For 14 crystals of four elements, the table gives the density and mean nearest-neighbour distance as calculated with vdW-DF-cx. The calculations were run in SIESTA 5.4.2. No calculation is involved in the mean atomic mass, which is obtained from the formula.

<table>
<tr><th>crystal</th><th>structure</th><th>mean atomic mass (u)</th><th>density (g/cm³)</th><th>mean nearest-neighbour distance (Å)</th></tr>
<tr><td>Zr10AlCd6Sn</td><td>P-31m</td><td>96.2</td><td>7.5</td><td>2.8951</td></tr>
<tr><td>GaInBiI</td><td>P6_3mc</td><td>130.1</td><td>5.9</td><td>2.8578</td></tr>
<tr><td>RbK3SeS4</td><td>R3m</td><td>45.6</td><td>2.4</td><td>2.7890</td></tr>
<tr><td>WMo2Te4Se2</td><td>P3m1</td><td>116.0</td><td>7.9</td><td>2.6808</td></tr>
<tr><td>Hf3TaSi3Ge</td><td>Pm</td><td>109.2</td><td>10.8</td><td>2.5790</td></tr>
<tr><td>Ta2W2Se5S3</td><td>P3m1</td><td>101.7</td><td>8.4</td><td>2.5153</td></tr>
<tr><td>Hf3Al2W3C4</td><td>P3m1</td><td>99.1</td><td>12.3</td><td>2.2829</td></tr>
<tr><td>Ba2TiNbO6</td><td>P4/mmm</td><td>51.1</td><td>6.4</td><td>2.1762</td></tr>
<tr><td>InGaZnO4</td><td>R3m</td><td>44.8</td><td>6.2</td><td>2.0026</td></tr>
<tr><td>Mg2Zn3CdO6</td><td>Cm</td><td>37.8</td><td>4.9</td><td>2.0018</td></tr>
<tr><td>Li2TaSbO6</td><td>R3</td><td>41.3</td><td>6.4</td><td>1.9791</td></tr>
<tr><td>Li2TaCo3O8</td><td>R-3m</td><td>35.7</td><td>6.1</td><td>1.9202</td></tr>
<tr><td>ZrHfTi2O8</td><td>P2</td><td>41.1</td><td>6.1</td><td>1.9125</td></tr>
<tr><td>AlGa3B2N6</td><td>Amm2</td><td>28.5</td><td>3.9</td><td>1.6479</td></tr>
</table>

In this table, a larger mean nearest-neighbour distance mostly goes along with a higher mean atomic mass. One exception is Zr10AlCd6Sn compared with WMo2Te4Se2: its mean nearest-neighbour distance is larger, 2.8951 Å against 2.6808 Å, but its mean atomic mass of 96.2 u is lower than the 116.0 u of WMo2Te4Se2. It should be kept in mind that some of these crystals exist only on paper, and calculations of this kind cannot show whether all of them can be made.